**Elastic constant C12 and elastic constant C11 across crystals that contain lithium**

This brief covers 7 crystals that contain lithium. For each, it gives elastic constant C12 and elastic constant C11. The values come from LDA calculations run in SIESTA 5.4.2.

| crystal | C12 (GPa) | C11 (GPa) |
|---|---|---|
| Li3In (Fm-3m) | 26 | 44.16 |
| Li2CuSb (F-43m) | 53 | 93.89 |
| LiAlPtSn (F-43m) | 107 | 127.24 |
| LiAlAg2 (Heusler) | 91 | 130.24 |
| LiCdPtSn (F-43m) | 103 | 130.25 |
| Li2O (antifluorite) | 21 | 215.15 |
| LiTaNbAgO6 (R3) | 96 | 240.06 |

The elastic constant C11 and the elastic constant C12 show no clear relation in this table. The highest elastic constant C11 belongs to LiTaNbAgO6, at 240.06 GPa. The lowest belongs to Li3In, at 44.16 GPa.